The table below lists the band gap and effective electron mass of 11 crystals that contain germanium, calculated with LDA in GPAW. The calculations were performed on crystal structures that had first been relaxed with PBEsol. Whereas the other quantities were calculated, the mean atomic mass is fixed by the chemical formula.

| crystal | structure | mean atomic mass (u) | band gap (eV) | electron mass (mₑ) |
|---|---|---|---|---|
| Si2GePbO8 | C2/m | 39 | 1.3 | 0.262 |
| HfSiGeSnO8 | Imm2 | 44 | 2.2 | 0.304 |
| Ge2SnC3 | Cc | 50 | 1.4 | 0.315 |
| Mg2GeO4 | spinel | 26 | 3.2 | 0.327 |
| Hf2GeSnO8 | Cmmm | 56 | 1.9 | 0.340 |
| ZrSi2GeO8 | I-4m2 | 29 | 1.3 | 0.369 |
| Mg2SiGeO6 | R3 | 25 | 4.6 | 0.411 |
| HfGeO4 | P2_1/c | 53 | 2.5 | 0.428 |
| SiGeO4 | F-43m | 27 | 4.2 | 0.532 |
| SiGeO4 | P2 | 27 | 4.2 | 0.632 |
| YTaGe2O8 | I-4m2 | 45 | 3.6 | 1.514 |

A tendency can be observed for the band gap to be larger in crystals whose effective electron mass is larger, though not without exceptions. The tendency does not hold for ZrSi2GeO8 and HfSiGeSnO8. The effective electron mass is 0.369 mₑ for ZrSi2GeO8 and 0.304 mₑ for HfSiGeSnO8, but the band gap of ZrSi2GeO8, 1.3 eV, is smaller than the 2.2 eV of HfSiGeSnO8. A further exception is found for YTaGe2O8 and Mg2SiGeO6. Although YTaGe2O8 has the larger effective electron mass (1.514 mₑ against 0.411 mₑ), its band gap of 3.6 eV is smaller than that of Mg2SiGeO6, which is 4.6 eV. Some of the crystals considered here exist only on paper, and calculations of this kind cannot reveal which of them can be made.